## A table of crystals of space group P-3m1 with their density and mean nearest-neighbour distance

For 7 crystals of space group P-3m1, the density and mean nearest-neighbour distance given below were calculated with PET-MAD-S 1.6 using UPET. Unlike the other columns, the mean atomic mass comes directly from the formula, not from the calculations.

| crystal | density (g/cm³) | mean atomic mass (u) | mean nearest-neighbour distance (Å) |
|---|---|---|---|
| Sc2AlN3 | 4.29 | 26.5 | 2.15 |
| ZrTi2N3 | 6.09 | 38.2 | 2.16 |
| Cs2NbF6 | 4.60 | 52.5 | 2.23 |
| KInBr2 | 3.59 | 78.4 | 3.31 |
| Ag3Bi2SbSe6 | 7.53 | 111.4 | 2.89 |
| Lu2ScIn9 | 8.53 | 119.0 | 3.18 |
| PtSb2 | 10.02 | 146.2 | 2.70 |

The density and the mean atomic mass tend to rise together: a higher density usually means a higher mean atomic mass. For ZrTi2N3 and KInBr2, the density is 6.09 g/cm³ and 3.59 g/cm³, and the mean atomic mass is 38.2 u and 78.4 u. Here the crystal with the higher density has the lower mean atomic mass, against the tendency.

Density is the ratio of mean atomic mass to volume per atom. The atoms of KInBr2 are heavier than those of ZrTi2N3, but the volume per atom is larger by more: 36.3 Å³ against 10.4 Å³. Hence KInBr2 is the less dense crystal. Among these crystals, KInBr2 has the lowest density, 3.59 g/cm³, while that of PtSb2 is highest, 10.02 g/cm³.